The following table holds the bulk modulus, shear modulus and formation energy of 11 crystals of space group Pmm2. All values come from calculations with PBEsol in the unnamed plane-wave code.

| crystal | bulk modulus (GPa) | shear modulus (GPa) | formation energy (eV/atom) |
|---|---|---|---|
| GaIn3Sb3N | 56.41 | 19 | 0.1353 |
| AlCuRu2 | 228.30 | 80 | -0.0521 |
| PtRuW2 | 328.19 | 167 | -0.1291 |
| Hg4SeS3 | 57.81 | 15 | -0.1992 |
| VW2MoC4 | 367.48 | 233 | -0.2154 |
| HgPb3Te3S | 39.04 | 21 | -0.2929 |
| Ni2PtSi2Ge | 176.45 | 58 | -0.4310 |
| LaPt2SiGe | 149.85 | 45 | -1.0753 |
| Ta2NbVN4 | 347.69 | 245 | -1.3032 |
| HfTi2MoN4 | 305.42 | 163 | -1.4886 |
| ZrHfTi2N4 | 275.82 | 155 | -1.7957 |

- The shear modulus and the bulk modulus tend to move together: where the shear modulus is higher, the bulk modulus is usually higher too.
- A case that does not fit is the comparison of HgPb3Te3S (shear modulus 21 GPa, bulk modulus 39.04 GPa) with Hg4SeS3 (shear modulus 15 GPa, bulk modulus 57.81 GPa), where the higher shear modulus is accompanied by a lower bulk modulus.
- The bulk modulus spans from 39.04 GPa for HgPb3Te3S to 367.48 GPa for VW2MoC4.